# Calculated lattice parameter c, volume per atom and formation energy of crystals of space group Cmmm that contain carbon

This table shows the lattice parameter c, volume per atom and formation energy of 6 crystals of space group Cmmm that contain carbon. None of the values is measured: all were calculated in VASP with PBE+U.

```
crystal,c (Å),volume per atom (Å³),formation energy (eV/atom)
Gd2AgC10,3.445,11.5,0.45
Eu2NiPt2C6,3.365,12.1,0.61
Gd4Ni13C4,3.888,13.1,-0.30
Gd4ErRe2C7,3.460,14.6,-0.29
Gd5Re2B2C5,3.454,15.3,-0.20
Eu7Tl3C2,5.114,30.3,0.01
```

The lattice parameter c of Eu7Tl3C2, 5.114 Å, is the largest in the table, while that of Eu2NiPt2C6, 3.365 Å, is the smallest. There is a tendency in the table for the lattice parameter c to be larger where the volume per atom is larger. We should not read too much into this tendency. For Gd5Re2B2C5 the volume per atom is 15.3 Å³ and for Gd4Ni13C4 it is 13.1 Å³, so Gd5Re2B2C5 has the larger volume per atom. Its lattice parameter c, however, is smaller, at 3.454 Å against 3.888 Å.